Worked example: formation energy, density and volume per atom for crystals that contain scandium

This exercise uses calculated data for 17 crystals that contain scandium. The table gives formation energy, density and volume per atom, obtained with PET-OMat-S in UPET.

```
crystal,structure,formation energy (eV/atom),density (g/cm³),volume per atom (Å³)
Sc2HfNbAg4,Pmm2,0.01,8.516,19.324
ScCr5Sn2C2,I4/mmm,-0.02,6.870,13.689
Sc3V3Tl2C2,P-4m2,-0.27,7.399,16.168
ScZrGaAu,F-43m,-0.56,8.478,19.728
Y2Sc3InSb6,Cm,-0.78,5.764,27.803
Sc2AlGaIn2N6,Cm,-0.86,5.026,13.775
YSc2BN4,Pmmm,-0.91,4.609,11.064
ScAlBN3,P3m1,-0.98,3.313,10.423
Y4Sc2GaInN8,Cm,-1.28,5.819,13.235
Sc3InN4,C2/c,-1.39,5.334,11.897
ScAlN2,C2/m,-1.51,4.109,10.098
LuYSc8Ga2N12,C2/m,-1.56,5.466,11.786
YSc4AlN6,P4mm,-1.70,4.466,11.765
Y2Sc5AlN8,C222,-1.71,4.651,12.086
Sc3AlN4,P2_1/m,-1.73,4.190,10.793
Sc7AlN8,C2/m,-1.84,4.210,11.184
Y2Sc5N7,R-3m,-1.88,4.780,12.422
```

Of all the crystals, Y2Sc3InSb6 has the largest volume per atom, with 27.803 Å³. At the other end stands ScAlN2, with 10.098 Å³. The volume per atom and the density go roughly hand in hand here. A larger volume per atom generally comes with a higher density. An exception to the trend: Y2Sc3InSb6 has a larger volume per atom than Sc3V3Tl2C2 (27.803 Å³ against 16.168 Å³), but a lower density (5.764 g/cm³ against 7.399 g/cm³). Recall how density is computed. It is the mean atomic mass divided by the volume per atom. If the mass is in u and the volume in Å³, the factor 1.6605 gives g/cm³. The mean volume per atom depends on the group. It is 11.711 Å³ for the 12 crystals that contain nitrogen. It is 19.342 Å³ for those that do not.